## Density, density of states near the Fermi level and lattice parameter a of crystals of space group P3m1

For this exercise I calculated the density, density of states near the Fermi level and lattice parameter a of 8 crystals of space group P3m1 with MS-PBEl, running VASP 6.6.1, and collected the results in the table below. The mean atomic mass in the table is not a result of the calculations. It follows from the formula alone.

| crystal | mean atomic mass (u) | density (g/cm³) | DOS within 0.2 eV of the Fermi level (states/eV per atom) | a (Å) |
|---|---|---|---|---|
| TiTaSi2C4 | 41.6 | 5.697 | 0.3 | 3.221 |
| NbGaN2 | 47.7 | 6.308 | 0.4 | 3.193 |
| TiCrSiC3 | 27.3 | 3.881 | 0.2 | 3.183 |
| NbAlN2 | 37.0 | 5.101 | 0.4 | 3.155 |
| V3WSi2C2 | 52.1 | 7.410 | 0.6 | 3.007 |
| V3Al2WC2 | 51.8 | 7.012 | 0.5 | 2.933 |
| WMoN2 | 77.0 | 10.908 | 0.7 | 2.911 |
| RuWN2 | 78.2 | 11.446 | 0.6 | 2.849 |

The largest lattice parameter a in the table belongs to TiTaSi2C4 (3.221 Å), the smallest to RuWN2 (2.849 Å). Crystals with a higher density of states near the Fermi level mostly have a smaller lattice parameter a. Compare TiTaSi2C4 with TiCrSiC3: with density of states near the Fermi level values of 0.3 states/eV per atom and 0.2 states/eV per atom, the density of states near the Fermi level of TiTaSi2C4 is higher. Its lattice parameter a, however, is larger, at 3.221 Å against 3.183 Å. A mean lattice parameter a of 2.925 Å holds for the 4 crystals that contain tungsten, and one of 3.188 Å for all others.